The degree of spin polarisation near the Fermi level and net spin moment per atom given below for 14 crystals of space group P6/mmm were obtained from PBE calculations performed with GPAW. The mean atomic mass is fixed by the chemical formula and is therefore not a result of the calculations.

| crystal | mean atomic mass (u) | degree of spin polarisation (%) | net moment per atom (μB) |
|---|---|---|---|
| FeSi | 41.97 | 61 | 0.6 |
| ScCo3P2 | 47.28 | 10 | 0.0 |
| CaNi5 | 55.59 | 56 | 0.4 |
| ZnCo | 62.16 | 37 | 0.6 |
| TiGa2 | 62.44 | 37 | 0.1 |
| Zn4FeCu | 63.49 | 58 | 0.4 |
| YNi5 | 63.73 | 33 | 0.3 |
| YCo5 | 63.93 | 79 | 1.2 |
| LaNi5 | 72.06 | 37 | 0.2 |
| LaCo5 | 72.26 | 80 | 1.2 |
| LuNi5 | 78.07 | 33 | 0.3 |
| LaFe3Sn2 | 90.64 | 18 | 1.0 |
| LaRu3Sn2 | 113.26 | 16 | 0.2 |
| LaRu3Pb2 | 142.75 | 23 | 0.2 |

In most cases, a crystal whose degree of spin polarisation near the Fermi level is higher also has a net spin moment per atom that is larger. TiGa2 and LaFe3Sn2 depart from this trend: TiGa2 has the higher degree of spin polarisation near the Fermi level (37 % against 18 %), yet its net spin moment per atom is smaller (0.1 μB against 1.0 μB).

The same departure from the trend is seen for LaNi5 and YNi5: the degree of spin polarisation near the Fermi level is higher for LaNi5 (37 %) than for YNi5 (33 %), but the net spin moment per atom of LaNi5 (0.2 μB) is smaller than that of YNi5 (0.3 μB). The degree of spin polarisation near the Fermi level ranges from 10 % for ScCo3P2 to 80 % for LaCo5.